# Calculated values of maximum zone-centre phonon frequency without LO shift and minimum direct gap for crystals of four elements

Calculations with LDA, performed in Quantum ESPRESSO, yield the maximum zone-centre phonon frequency without LO shift and minimum direct gap of the 9 crystals of four elements listed below. The mean atomic mass is determined by the formula alone and requires no calculation.

```
crystal    structure  mean atomic mass (u)  max. phonon at Γ, no LO shift (cm⁻¹)  minimum direct gap (eV)
ZrMnIrGe       F-43m                102.75                                 227.6                     0.33
HfMnIrGe       F-43m                124.57                                 231.1                     0.17
BaAgTeF       P4/nmm                 97.95                                 255.6                     1.56
BaCdPF        P4/nmm                 74.93                                 300.7                     0.94
BaCaCl2F2       P4mm                 47.72                                 322.9                     4.72
CaZrSeO2      P4/mmm                 48.45                                 497.6                     2.34
Li2TaNbN4       C2/m                 42.97                                 712.2                     1.06
AlB2SbP2        P3m1                 38.72                                 720.0                     0.68
BaSrTi2O6      Fm-3m                 41.67                                 809.6                     1.82
```

- A higher mean atomic mass goes, as a rule, with a lower maximum zone-centre phonon frequency without LO shift.
- The tendency does not hold for HfMnIrGe and ZrMnIrGe. With a mean atomic mass of 124.57 u, HfMnIrGe exceeds ZrMnIrGe (102.75 u), but the maximum zone-centre phonon frequency without LO shift of HfMnIrGe, 231.1 cm⁻¹, is higher than that of ZrMnIrGe, 227.6 cm⁻¹.
- The highest maximum zone-centre phonon frequency without LO shift in the table belongs to BaSrTi2O6, with 809.6 cm⁻¹, and the lowest to ZrMnIrGe, with 227.6 cm⁻¹.
- A mean maximum zone-centre phonon frequency without LO shift of 293.1 cm⁻¹ is found for the 3 crystals that contain fluorine, and one of 533.0 cm⁻¹ for the rest.